**Crystals of three elements: minimum direct gaps**

The table lists the minimum direct gaps of 13 crystals of three elements, calculated with r2SCAN+rVV10 in VASP 6.6.1. Before the calculations, each structure was relaxed using rev-vdW-DF2. No calculation is needed for the mean atomic mass, since the formula determines it.

| crystal | structure | mean atomic mass (u) | minimum direct gap (eV) |
|---|---|---|---|
| AlB5N6 | Cm | 13.8 | 3.410 |
| AlBN2 | C2/m | 16.5 | 3.440 |
| InB2N3 | P6_3/mcm | 29.7 | 2.647 |
| Cr3WO12 | Pm | 33.2 | 1.473 |
| Y2Ge2O5 | P-3m1 | 44.8 | 1.073 |
| GeSnO2 | P4mm | 55.8 | 2.199 |
| ZnSnS2 | R-3m | 62.1 | 1.227 |
| Ge4Se3S | Pm | 69.9 | 1.176 |
| CdPb3O4 | P4mm | 99.8 | 1.905 |
| Y2Ge2Te5 | P-3m1 | 106.8 | 0.981 |
| Sb2Te2Se | Cm | 115.5 | 0.153 |
| Pb2SO | P-4m2 | 115.6 | 0.735 |
| WMo3Te8 | Pmm2 | 124.4 | 0.911 |

The mean atomic mass and the minimum direct gap tend to move in opposite directions: a higher mean atomic mass usually comes with a smaller minimum direct gap. CdPb3O4 and Y2Ge2O5 run counter to this tendency. The mean atomic mass of CdPb3O4 (99.8 u) exceeds that of Y2Ge2O5 (44.8 u), whereas the minimum direct gap of CdPb3O4 (1.905 eV) is larger than that of Y2Ge2O5 (1.073 eV). The same happens with GeSnO2 and Cr3WO12: GeSnO2 has the higher mean atomic mass, 55.8 u versus 33.2 u, while its minimum direct gap, 2.199 eV, is larger than that of Cr3WO12, 1.473 eV. For the 3 entries that contain boron, the mean minimum direct gap comes to 3.166 eV. The other entries average 1.183 eV.